# Debye temperature and bulk modulus in a set of crystals of four elements

Here we look at 9 crystals of four elements. Their Debye temperature and bulk modulus were calculated with SevenNet-0, using SevenNet, and are given in the table.

```
crystal       structure  elastic Debye temperature (K)  bulk modulus (GPa)
YSc4InN6           C2/m                          608.1              189.16
Ti2TaVO8             P1                          549.1              181.54
IrRuSiGe         Pmn2_1                          281.4              167.47
CoNiRuSi6          I4mm                          230.4              154.78
SrZnSi2O6          C2/c                          503.3               97.30
CdCu2SiO4        Pmn2_1                          301.1               96.52
Al2Ga4As3P3       P-4m2                          331.6               72.49
BaPb3HF7           Amm2                          213.3               53.52
Sn4Pb2Te3Se3       P2/m                          172.7               37.79
```

YSc4InN6 comes out with the highest bulk modulus in the table, 189.16 GPa, while Sn4Pb2Te3Se3 has the lowest, 37.79 GPa. In general, the bulk modulus and the Debye temperature go up together, although not in every case. CoNiRuSi6 and Al2Ga4As3P3 depart from this pattern. The bulk modulus is higher for CoNiRuSi6 (154.78 GPa) than for Al2Ga4As3P3 (72.49 GPa), yet the Debye temperature of CoNiRuSi6, at 230.4 K, is lower than the 331.6 K found for Al2Ga4As3P3. IrRuSiGe compared with SrZnSi2O6 does not follow the tendency either. With 167.47 GPa against 97.30 GPa, IrRuSiGe has the higher bulk modulus, yet IrRuSiGe has a Debye temperature of 281.4 K, which is lower than the 503.3 K we got for SrZnSi2O6.